# Volume per atom, density and formation energy of crystals of space group R3m, calculated values

Here are the calculated volume per atom, density and formation energy for 14 crystals of space group R3m, obtained with r2SCAN+D3(BJ)-ATM in the unnamed plane-wave code. The mean atomic masses are taken from the formulas and were not calculated.

| crystal | volume per atom (Å³) | density (g/cm³) | mean atomic mass (u) | formation energy (eV/atom) |
|---|---|---|---|---|
| GaBiTeSe2 | 27.038 | 6.93 | 112.8 | -0.353 |
| Zn3CdSiSnO8 | 11.127 | 6.22 | 41.7 | -1.816 |
| K4CdAsP | 36.406 | 2.44 | 53.5 | -0.510 |
| RbTaO3 | 13.170 | 7.93 | 62.9 | -2.871 |
| Al2InBP4 | 19.407 | 3.25 | 37.9 | -0.311 |
| CsKNb2O6 | 13.978 | 5.39 | 45.4 | -2.673 |
| YSc2In2N5 | 12.419 | 6.40 | 47.8 | -1.263 |
| WSe2 | 20.869 | 9.06 | 113.9 | -0.619 |
| CdCu3SiSnO8 | 11.130 | 6.16 | 41.3 | -1.402 |
| WS2 | 18.198 | 7.54 | 82.7 | -0.997 |
| Al3InBAs5 | 21.946 | 4.40 | 58.1 | -0.284 |
| CdSnAsP | 26.797 | 5.22 | 84.3 | -0.132 |
| GaAsTeSe2 | 24.051 | 5.94 | 86.0 | -0.282 |
| Al2GaIn2As5 | 24.741 | 4.89 | 72.8 | -0.453 |

In most cases, the crystal with the larger volume per atom also has the higher formation energy. Not every pair follows the tendency. K4CdAsP has a larger volume per atom than Al3InBAs5 (36.406 Å³ against 21.946 Å³), yet its formation energy of -0.510 eV/atom is lower than the -0.284 eV/atom of Al3InBAs5.

GaBiTeSe2 and GaAsTeSe2 do not fit the tendency either. With 27.038 Å³, the volume per atom of GaBiTeSe2 is larger than the 24.051 Å³ of GaAsTeSe2, but the formation energy of GaBiTeSe2 is lower, at -0.353 eV/atom against -0.282 eV/atom. Split the table by whether the crystals contain oxygen: the 4 that do average -2.191 eV/atom in formation energy, the others -0.520 eV/atom.